**Computed Young's modulus, mean nearest-neighbour distance and Debye temperature: crystals that contain indium**

For 12 crystals that contain indium, Young's modulus, mean nearest-neighbour distance and Debye temperature were calculated with PBEsol in VASP and are tabulated below.

```
crystal	structure	Young's modulus (GPa)	mean nearest-neighbour distance (Å)	elastic Debye temperature (K)
InB4Sb4P	I-4	165	2.1892	418
In2Co	I4/mcm	110	2.6494	288
VInO4	Cmcm	107	1.7801	415
Al2In3P5	I-4m2	95	2.4587	354
GaInAsP	Pm	92	2.4262	308
AlIn2As3	P3m1	78	2.5421	272
Al3InSb2As2	Amm2	77	2.5591	285
AlIn3O4	Amm2	70	2.0133	285
In2CuAsS2	I-4m2	67	2.4296	257
AlIn3Sb2As2	C2	65	2.5900	233
Li2InPTe	P4/mmm	52	2.5877	254
InAuSb2	P-4m2	18	2.6925	100
```

InAuSb2 shows the largest mean nearest-neighbour distance here (2.6925 Å), while VInO4 shows the smallest (1.7801 Å). Crystals whose mean nearest-neighbour distance is larger tend to have a lower Debye temperature. One case against the tendency is In2Co versus In2CuAsS2: mean nearest-neighbour distance 2.6494 Å against 2.4296 Å, but Debye temperature 288 K against 257 K, so the Debye temperature of In2Co is higher.